Calculated electron affinity, surface energy, band gap and mean nearest-neighbour distance for films that contain bromine

None of the numbers in this table were measured. They are the electron affinity, surface energy, band gap and mean nearest-neighbour distance of 13 films that contain bromine, computed with r2SCAN in VASP 6.6.1.

| crystal | crystal structure | film | electron affinity (eV) | surface energy (J/m²) | band gap (eV) | mean nearest-neighbour distance (Å) |
|---|---|---|---|---|---|---|
| SrBrF(100) | P4/nmm | 6.3 Å | 1.236 | 0.581 | 4.4 | 2.6899 |
| K2PtBr6(111) | Fm-3m | 18.3 Å | 5.054 | 0.084 | 1.5 | 2.7229 |
| CaBr2(001) | rutile | 8.8 Å | 1.900 | 0.346 | 5.0 | 2.8034 |
| Ca2BrN(11-20) | R-3m | 7.3 Å | 1.561 | 0.894 | 1.5 | 2.4593 |
| Mg4PBr5(10-10) | P-62m | 20.4 Å | 2.939 | 0.131 | 2.7 | 2.5473 |
| Cs2PtBr6(110) | Fm-3m | 15.0 Å | 5.089 | 0.125 | 1.6 | 2.7708 |
| CsAuBr3(100) | I4/mmm | 15.3 Å | 5.245 | 0.140 | 1.2 | 2.7406 |
| Na3BrCl2(110) | I4/mmm | 5.7 Å | 1.356 | 0.177 | 5.6 | 2.7764 |
| CsCaBr3(10-10) | P6_3/mmc | 20.0 Å | 1.494 | 0.083 | 4.9 | 3.0686 |
| Cs3BrCl2(10-10) | P-3m1 | 8.6 Å | 1.201 | 0.288 | 4.2 | 3.2896 |
| BaBr2(001) | Pnma | 19.7 Å | 1.590 | 0.252 | 4.9 | 3.2515 |
| CdBiS2Br(010) | C2/m | 4.0 Å | 3.851 | 0.234 | 2.7 | 2.5800 |
| AgBr(001) | rock salt | 14.2 Å | 4.247 | 0.204 | 1.3 | 2.8565 |

The largest band gap belongs to Na3BrCl2(110) (5.6 eV), while CsAuBr3(100) has the smallest (1.2 eV). As a rule of thumb, the band gap runs against the electron affinity here. A crystal whose electron affinity is larger mostly has a band gap that is smaller. Compare CaBr2(001) and Cs3BrCl2(10-10): the electron affinity is larger for CaBr2(001) (1.900 eV, against 1.201 eV), while the band gap is larger (5.0 eV, against 4.2 eV). The crystals Ca2BrN(11-20) and BaBr2(001) have nearly the same electron affinity, 1.561 eV and 1.590 eV, yet their band gap differs clearly: 1.5 eV against 4.9 eV.